### Computed band gaps for a set of crystals that contain indium

For 10 crystals that contain indium, the table gives the band gaps as calculated with TPSS. The calculations were run in VASP. The calculations start from structures that were relaxed earlier with r2SCAN. The mean atomic mass in the table is not a result of the calculations. It follows directly from the chemical formula.

```
crystal            mean atomic mass (u)  band gap (eV)
Zr2InC (P6_3/mmc)                 77.32          0.000
Al2InP2N (Pm)                     40.79          0.225
AlGa3InAs4P (Cm)                  68.16          0.676
In2TeSe (P4/mmm)                 109.05          0.000
Sc3In2N5 (C2/m)                   43.45          1.624
In3Ag3Sn2 (Pmm2)                 113.19          0.000
In7Sb3P4 (R3m)                    92.35          0.000
Sc3InN4 (P2/c)                    38.21          1.113
AlIn6As5P2 (Cm)                   82.32          0.306
GaInP2 (P4/mmm)                   61.62          0.000
```

As a general tendency, the band gap and the mean atomic mass move in opposite directions: crystals whose band gap is larger usually have a lower mean atomic mass. One exception is AlIn6As5P2 compared with GaInP2: its band gap is larger, 0.306 eV against 0.000 eV, but its mean atomic mass of 82.32 u is higher than the 61.62 u of GaInP2. The 3 crystals that contain nitrogen have a mean band gap of 0.987 eV, against 0.140 eV for the rest.

The calculations describe the crystals as given, but they do not establish that all of them can be made. Some have so far existed only on paper.